## Calculated formation energy and mean nearest-neighbour distance of crystals that contain zirconium

This table covers 9 crystals that contain zirconium. For each, it gives the formation energy and mean nearest-neighbour distance, calculated with MACE-MPA-0 in MACE 0.3.16.

```
crystal      structure  formation energy (eV/atom)  mean nearest-neighbour distance (Å)
ZrCrRu2         P4/mmm                      -0.121                                2.687
ZrHfCu            I4mm                      -0.152                                2.842
Ca3ZrAs2C        P-6m2                      -0.504                                2.671
Zr2Pt2SiGe3       Pmm2                      -0.628                                2.645
KZr2BiSe6       P4/mmm                      -0.852                                2.814
ZrHfN2          P4/nmm                      -1.782                                2.241
Li8ZrSnO8         Amm2                      -2.238                                1.981
ZrHfTaO6         P-3m1                      -3.241                                2.168
SrZrO3            Imma                      -3.402                                2.204
```

In most cases, a larger mean nearest-neighbour distance goes with a higher formation energy. An exception is KZr2BiSe6. Its mean nearest-neighbour distance of 2.814 Å is larger than the 2.671 Å of Ca3ZrAs2C. Its formation energy of -0.852 eV/atom is lower than the -0.504 eV/atom of Ca3ZrAs2C. Likewise, SrZrO3 has a larger mean nearest-neighbour distance than Li8ZrSnO8 (2.204 Å vs. 1.981 Å) but a lower formation energy (-3.402 eV/atom vs. -2.238 eV/atom). The largest mean nearest-neighbour distance in the table belongs to ZrHfCu (2.842 Å). The smallest mean nearest-neighbour distance belongs to Li8ZrSnO8 (1.981 Å).